Calculated elastic constant C33 and bulk modulus for crystals of space group R3m

For 8 crystals of space group R3m, the table gives the elastic constant C33 and bulk modulus as calculated with PET-OMat-S in UPET.

```
crystal,C33 (GPa),bulk modulus (GPa)
GaIn2AuSb4,64,41
Al2Ga3BiAs4,108,55
Ga2In5As3P4,114,56
GaInAsP,122,58
Si3Ge5Sn2,123,58
CrAgS2,152,74
Al5AsP4,158,79
Si13Ge,180,85
```

Si13Ge has the highest bulk modulus in the table, 85 GPa, and GaIn2AuSb4 the lowest bulk modulus, 41 GPa. Crystals with a higher bulk modulus mostly have a higher elastic constant C33 as well. Of the crystals, 4 contain gallium. Their mean bulk modulus is 52 GPa, against 74 GPa for the others.